Band gap and effective electron mass in crystals that contain oxygen

For 13 crystals that contain oxygen, the table gives the band gap and effective electron mass as calculated with PBE in CP2K. PBEsol supplies the relaxed structures on which these calculations rest. Whether all of these crystals can be made remains open, since calculations of this kind do not settle it. Some exist only on paper.

| crystal | structure | band gap (eV) | electron mass (mₑ) |
|---|---|---|---|
| ZrSO | I-4m2 | 0.312 | 0.181 |
| MgGa2In2CdO8 | Pm | 1.261 | 0.206 |
| HfSiGe2O8 | Cmmm | 2.303 | 0.330 |
| Nb2Sn2Pb4O13 | Imm2 | 1.401 | 0.331 |
| BaMgHfTiO6 | F-43m | 1.566 | 0.352 |
| Al2SnO5 | Cmcm | 3.305 | 0.383 |
| Ba3ZrHf2O9 | P-3m1 | 3.415 | 0.463 |
| WSnO5 | Pmc2_1 | 2.025 | 0.544 |
| ZrSi2GeO8 | P1 | 4.578 | 0.742 |
| Si3SnO8 | C2 | 3.638 | 0.770 |
| BaCaTi2O6 | I-42m | 2.014 | 1.100 |
| Ca6TiO8 | Fm-3m | 3.504 | 1.306 |
| Y2TaNbO8 | P2 | 3.586 | 2.598 |

Of all entries, ZrSi2GeO8 shows the largest band gap (4.578 eV), while ZrSO shows the smallest band gap (0.312 eV). Crystals with a larger band gap mostly have a larger effective electron mass as well. Ba3ZrHf2O9 and BaCaTi2O6 break the tendency. The band gap is larger for Ba3ZrHf2O9 (3.415 eV, against 2.014 eV), while the effective electron mass is smaller for Ba3ZrHf2O9 (0.463 mₑ, against 1.100 mₑ). On average, the band gap is 3.506 eV for the 3 crystals that contain silicon and 2.239 eV for the others. Si3SnO8 and Y2TaNbO8 have nearly the same band gap, 3.638 eV and 3.586 eV, yet their effective electron mass differs clearly: 0.770 mₑ against 2.598 mₑ.